We calculated the substitution energy and maximum gap near the Fermi level of 13 point defects in crystals that contain caesium with PBEsol. The runs were done in VASP 6.6.1. The table shows the results.

| crystal | crystal structure | defect | substitution energy (eV) | max. gap near the Fermi level (eV) |
|---|---|---|---|---|
| CsAg2Br3 | Cmcm | Cl-doped, cell of 24 atoms | −0.054 | 2.12 |
| Cs2PtH6 | Fm-3m | Fe-doped, cell of 36 atoms | 3.502 | 1.88 |
| Cs6Cl4O | R-3c | Te-doped, cell of 44 atoms | 3.000 | 2.29 |
| CsGeBr3 | R3m | Sb-doped, cell of 35 atoms | 1.085 | 0.26 |
| CsCl | CsCl type | I-doped, cell of 32 atoms | 0.858 | 4.79 |
| CsKH2F4 | I422 | Ba-doped, cell of 32 atoms | 0.686 | 6.24 |
| Cs5RbCl6 | P-3m1 | I-doped, cell of 36 atoms | 0.795 | 4.38 |
| Cs2SnI6 | Fm-3m | In-doped, cell of 36 atoms | 0.289 | 0.71 |
| Cs2IBr | I4/mmm | Se-doped, −0.8% biaxial strain in the (001) plane, cell of 32 atoms | 3.013 | 3.23 |
| Cs3Sb2Cl9 | P321 | Bi-doped, cell of 28 atoms | −0.358 | 2.29 |
| CsLiMoO4 | F-43m | Pb-doped, cell of 28 atoms | 4.927 | 3.68 |
| Cs2ReCl6 | Fm-3m | Se-doped, cell of 36 atoms | 1.840 | 0.52 |
| Cs2SiSe4 | C2/m | Al-doped, cell of 28 atoms | 0.283 | 1.62 |

The maximum gap near the Fermi level varies without a clear pattern as the substitution energy changes. The substitution energy ranges from −0.358 eV for Bi-doped Cs3Sb2Cl9 to 4.927 eV for Pb-doped CsLiMoO4.